The following table summarizes calculated elastic constant C11 and estimated Vickers hardness for 9 crystals of space group P3m1 that contain nitrogen. The calculations employed PET-MAD-S 1.6 as implemented in UPET.

| crystal | C11 (GPa) | estimated Vickers hardness (GPa) |
|---|---|---|
| Al2GaAs2N | 135.9 | 6.3 |
| Al2GaP2N | 169.0 | 8.7 |
| Ga3P2N | 177.9 | 8.8 |
| Al4In2PN5 | 239.6 | 9.1 |
| AlGaIn4N6 | 245.4 | 10.2 |
| Ga5BAs2N4 | 238.9 | 11.3 |
| Al5BP2N4 | 277.8 | 14.1 |
| AlGaBN3 | 342.0 | 15.3 |
| B3P2N | 359.2 | 22.1 |

The highest elastic constant C11 in the table, 359.2 GPa, belongs to B3P2N, and the lowest, 135.9 GPa, to Al2GaAs2N. With some exceptions, the crystals with a higher elastic constant C11 also show a higher estimated Vickers hardness. This tendency is not without exceptions. Although Al4In2PN5 has the higher elastic constant C11 (239.6 GPa against 238.9 GPa for Ga5BAs2N4), its estimated Vickers hardness of 9.1 GPa is lower than that of Ga5BAs2N4, 11.3 GPa. The 4 crystals that contain boron have a mean elastic constant C11 of 304.5 GPa, compared with 193.6 GPa for the remaining entries.